Table of Young's modulus and elastic constant C11 for crystals of three elements

I calculated the Young's modulus and elastic constant C11 for 10 crystals of three elements with PET-OMat-S, using UPET, and list the results below.

| crystal | structure | Young's modulus (GPa) | C11 (GPa) |
|---|---|---|---|
| K6AsP | P-6m2 | 15 | 21.16 |
| V3Al3P8 | R3 | 35 | 75.11 |
| Hf2AgSb3 | P-4m2 | 94 | 116.60 |
| YScGe | I4/mmm | 108 | 108.45 |
| TaAgN2 | R-3m | 139 | 320.96 |
| NbMnC | I-4m2 | 144 | 323.46 |
| Zn2NiO3 | P-3m1 | 177 | 274.56 |
| Ni3SO6 | R3 | 208 | 312.82 |
| NbVC2 | P-6 | 251 | 319.53 |
| Hf3TiN4 | Pm-3m | 366 | 530.58 |

On the whole, the elastic constant C11 rises with the Young's modulus, though not for every pair. Zn2NiO3 and TaAgN2 go against this: Zn2NiO3 has the higher Young's modulus of the two (177 GPa against 139 GPa), yet its elastic constant C11 is lower (274.56 GPa against 320.96 GPa).